# Films that contain titanium: ionisation energy, minimum direct gap and electron affinity

This table reports calculated ionisation energy, minimum direct gap and electron affinity for 6 films that contain titanium. The calculations were made with HISS in the unnamed code. The geometry of each crystal comes from a prior relaxation with HSE06.

```json
[
  {"crystal": "TiO2(110)", "crystal structure": "Pbcn", "film": "10.5 Å", "ionisation energy (eV)": 9.04, "minimum direct gap (eV)": 5.1, "electron affinity (eV)": 4.00},
  {"crystal": "Ti3Pb2O8(110)", "crystal structure": "C2/m", "film": "5.3 Å", "ionisation energy (eV)": 6.96, "minimum direct gap (eV)": 4.9, "electron affinity (eV)": 2.16},
  {"crystal": "Sr2TiO4(100)", "crystal structure": "I4/mmm", "film": "9.7 Å", "ionisation energy (eV)": 5.31, "minimum direct gap (eV)": 4.4, "electron affinity (eV)": 1.28},
  {"crystal": "BaTiS4(001)", "crystal structure": "C2/c", "film": "8.3 Å", "ionisation energy (eV)": 6.07, "minimum direct gap (eV)": 2.8, "electron affinity (eV)": 3.33},
  {"crystal": "TiZnO3(10-11)", "crystal structure": "R-3", "film": "4.2 Å", "ionisation energy (eV)": 7.80, "minimum direct gap (eV)": 5.7, "electron affinity (eV)": 2.28},
  {"crystal": "MgTiO3(11-20)", "crystal structure": "R3c", "film": "7.6 Å", "ionisation energy (eV)": 8.70, "minimum direct gap (eV)": 5.6, "electron affinity (eV)": 3.14}
]
```

The minimum direct gap ranges from 2.8 eV for BaTiS4(001) to 5.7 eV for TiZnO3(10-11). Crystals with a larger minimum direct gap mostly have a higher ionisation energy as well. The tendency does not hold for TiZnO3(10-11) and TiO2(110). The minimum direct gap is 5.7 eV for TiZnO3(10-11) and 5.1 eV for TiO2(110), so it is larger for TiZnO3(10-11), whereas the ionisation energy of TiZnO3(10-11) (7.80 eV) is lower than that of TiO2(110) (9.04 eV).